## Lattice parameter a and formation energy in crystals of space group P6/mmm that contain bismuth, calculated values

The lattice parameter a and formation energy of 6 crystals of space group P6/mmm that contain bismuth are given below. Each value is a calculated result. The calculations used PET-OMat-S in UPET.

```
crystal,a (Å),formation energy (eV/atom)
Ga2AuBi3,5.5278,0.08
Mg2Bi,5.2154,0.07
In2Bi,5.5524,0.05
Zn2Bi,4.4329,0.19
Cd2Bi,5.0498,0.11
Al2InBi3,5.6548,0.22
```

There is no clear trend of the lattice parameter a with the formation energy in this table. The largest lattice parameter a belongs to Al2InBi3, with 5.6548 Å. The smallest belongs to Zn2Bi, with 4.4329 Å.